## The minimum direct gaps of crystals of space group P6_3/mmc

The table covers 10 crystals of space group P6_3/mmc. Its columns give the minimum direct gaps, as calculated with PBE in CP2K 2026.2. The crystal structures had been relaxed with PBEsol before these calculations. Unlike the other values, the mean atomic mass follows directly from the formula.

```
crystal   mean atomic mass (u)  minimum direct gap (eV)
Cs3AuTe                 144.66                    2.008
CsHgBr3                 114.64                    1.665
WN2                      70.62                    1.787
SnO2                     50.24                    1.681
ScInO3                   41.55                    2.392
GeO2                     34.88                    2.443
Mg4Ga2O7                 26.82                    2.712
SiO2                     20.03                    5.336
CO2                      14.67                    3.975
C                        12.01                    5.082
```

- Crystals with a larger minimum direct gap mostly have a lower mean atomic mass.
- Compare Cs3AuTe and SnO2. The minimum direct gap is 2.008 eV for Cs3AuTe and 1.681 eV for SnO2. The mean atomic mass is 144.66 u for Cs3AuTe and 50.24 u for SnO2. So Cs3AuTe has the larger minimum direct gap but the higher mean atomic mass.
- The minimum direct gap of SiO2 is 5.336 eV. This is the largest value in the table. The minimum direct gap of CsHgBr3 is the smallest, at 1.665 eV.